**Change in volume per atom, distance to the site's neighbours and maximum atomic spin moment for a set of iron-doped crystals that contain arsenic**

This table covers 8 iron-doped crystals that contain arsenic. For each, it gives the change in volume per atom, distance to the site's neighbours and maximum atomic spin moment, calculated with r2SCAN in the unnamed code.

<table>
<tr><th>crystal</th><th>crystal structure</th><th>defect</th><th>change in volume (%)</th><th>mean distance to neighbours (Å)</th><th>max. spin moment of an atom (μB)</th></tr>
<tr><td>Zn2SiGeAs4</td><td>I-4</td><td>Fe-doped, cell of 32 atoms</td><td>-0.4</td><td>2.402</td><td>3.313</td></tr>
<tr><td>EuAl2GaAs</td><td>P3m1</td><td>Fe-doped, cell of 30 atoms</td><td>-0.7</td><td>2.646</td><td>6.808</td></tr>
<tr><td>In6SbAs2P3</td><td>P31m</td><td>Fe-doped, cell of 36 atoms</td><td>-1.4</td><td>2.460</td><td>3.452</td></tr>
<tr><td>CuAsS</td><td>Pnma</td><td>Fe-doped, cell of 24 atoms</td><td>0.1</td><td>2.298</td><td>2.728</td></tr>
<tr><td>AlGaIn2As2P2</td><td>Fmm2</td><td>Fe-doped, cell of 32 atoms</td><td>-0.2</td><td>2.403</td><td>3.502</td></tr>
<tr><td>ZnGeAs2</td><td>I-42d</td><td>Fe-doped, cell of 32 atoms</td><td>-0.5</td><td>2.399</td><td>3.381</td></tr>
<tr><td>Al3Ga4As5P2</td><td>R3m</td><td>Fe-doped, cell of 42 atoms</td><td>-0.1</td><td>2.420</td><td>3.604</td></tr>
<tr><td>Ga3AlAs4</td><td>P-42m</td><td>Fe-doped, −1.2% biaxial strain in the (001) plane, cell of 32 atoms</td><td>0.0</td><td>2.425</td><td>3.514</td></tr>
</table>

The distance to the site's neighbours is largest for Fe-doped EuAl2GaAs, at 2.646 Å, and smallest for Fe-doped CuAsS, at 2.298 Å. The maximum atomic spin moment largely follows the distance to the site's neighbours. Crystals with a larger distance to the site's neighbours mostly show a larger maximum atomic spin moment. Compare Fe-doped In6SbAs2P3 with Fe-doped Al3Ga4As5P2. The distance to the site's neighbours of Fe-doped In6SbAs2P3 is larger, at 2.460 Å against 2.420 Å. But its maximum atomic spin moment is smaller, at 3.452 μB against 3.604 μB. The 4 crystals that contain gallium have a mean distance to the site's neighbours of 2.474 Å. The others have a mean of 2.390 Å.